# Density and volume per atom for crystals that contain vanadium

Set: 11 crystals that contain vanadium. Quantities: density and volume per atom. Source: SOGGA calculations in VASP. The mean atomic mass was not computed in these runs. It is set by the composition.

| crystal | density (g/cm³) | volume per atom (Å³) | mean atomic mass (u) |
|---|---|---|---|
| TiVCN (P4mm) | 5.74 | 9.03 | 31.21 |
| YVO4 (I4_1/a) | 4.88 | 11.56 | 33.97 |
| V3B2 (P4/mbm) | 6.04 | 9.59 | 34.89 |
| VZn2N3 (Cmc2_1) | 5.49 | 11.29 | 37.29 |
| TiVN (P4/nmm) | 5.82 | 10.73 | 37.61 |
| ZrV2CN2 (Imm2) | 6.59 | 9.79 | 38.86 |
| Ta2V2CN (P3m1) | 11.34 | 11.96 | 81.63 |
| VRu3 (Cu3Au type) | 11.17 | 13.16 | 88.54 |
| V4Pd5Pt3 (C2) | 13.23 | 13.82 | 110.09 |
| V2Ir3Ru3 (R-3m) | 15.27 | 13.35 | 122.72 |
| VIr3 (Cu3Au type) | 19.22 | 13.56 | 156.90 |

In most cases, where the mean atomic mass is higher, the volume per atom is larger. Not all pairs follow the trend. ZrV2CN2 has a higher mean atomic mass than YVO4 (38.86 u vs. 33.97 u). Its volume per atom is smaller, though: 9.79 Å³ vs. 11.56 Å³.